## Point defects in crystals that contain chromium: calculated distance to the site's neighbours and change in volume per atom

Calculations with PET-MAD-S 1.6, carried out in UPET, provide the distance to the site's neighbours and change in volume per atom of the 14 point defects in crystals that contain chromium listed below.

| crystal | crystal structure | defect | mean distance to neighbours (Å) | change in volume (%) |
|---|---|---|---|---|
| Cr3Ga | Pm-3n | 12.5% Ge | 2.535 | −0.080 |
| ScCrC2 | P6_3/mmc | N-doped, cell of 32 atoms | 1.532 | −0.651 |
| Cr3Si | Pm-3n | 25% As | 2.535 | 0.799 |
| CrMoCN | P-6m2 | Si-doped, cell of 32 atoms | 2.292 | 2.817 |
| HfCrFe2 | P4/mmm | 12.5% Zr | 2.812 | 0.174 |
| CrWN2 | Pmm2 | 12.5% Nb, −1.6% biaxial strain in the (001) plane | 2.144 | 0.045 |
| ThCr2B6 | Immm | 8.33% F | 2.062 | 4.346 |
| CrMo3C2N2 | P-3m1 | S-doped, cell of 32 atoms | 2.329 | 3.047 |
| Cr3Ge | Pm-3n | 4.17% V | 2.660 | 0.640 |
| Cr2AlC | P6_3/mmc | 12.5% In | 2.775 | 1.564 |
| Cr2Al | I4/mmm | 11.1% Si | 2.684 | −1.248 |
| Ta3CrMo2N6 | P3m1 | 16.7% O | 2.285 | 0.172 |
| NbCrN | P4/nmm | 25% Cu, −1.2% biaxial strain in the (001) plane | 2.175 | 0.158 |
| Cr3Ir | Pm-3n | 25% Ru | 2.546 | −0.208 |

Within this set of crystals, the distance to the site's neighbours shows no evident dependence on the change in volume per atom. A mean change in volume per atom of 2.012 % is obtained for the 3 crystals that contain molybdenum, against 0.504 % for all others.